### Overview of Debye temperature, lattice parameter a, elastic constant C13 and entropy at 298 K in crystals of space group I4_1/a

For 8 crystals of space group I4_1/a, the Debye temperature, lattice parameter a, elastic constant C13 and entropy at 298 K were calculated with PET-OMAD-S using UPET, and the results are given below.

```
crystal	elastic Debye temperature (K)	a (Å)	C13 (GPa)	entropy at 298 K (J/(K·mol of atoms))
CaMoS4	253	6.08	32	33.41
WPbO4	224	5.46	50	28.15
KTcO4	233	5.66	16	27.65
BaWO4	255	5.62	42	26.36
BiVO4	373	5.11	93	23.07
BiAsO4	346	5.12	92	22.43
ZrGeO4	587	4.87	133	16.20
SnSiO4	537	4.68	137	14.78
```

The elastic constant C13 ranges from 16 GPa for KTcO4 to 137 GPa for SnSiO4. The elastic constant C13 generally runs against the lattice parameter a: a larger lattice parameter a mostly comes with a lower elastic constant C13. The tendency does not hold for CaMoS4 and KTcO4. With 6.08 Å against 5.66 Å, CaMoS4 leads in lattice parameter a, while its elastic constant C13 of 32 GPa is higher than the 16 GPa of KTcO4.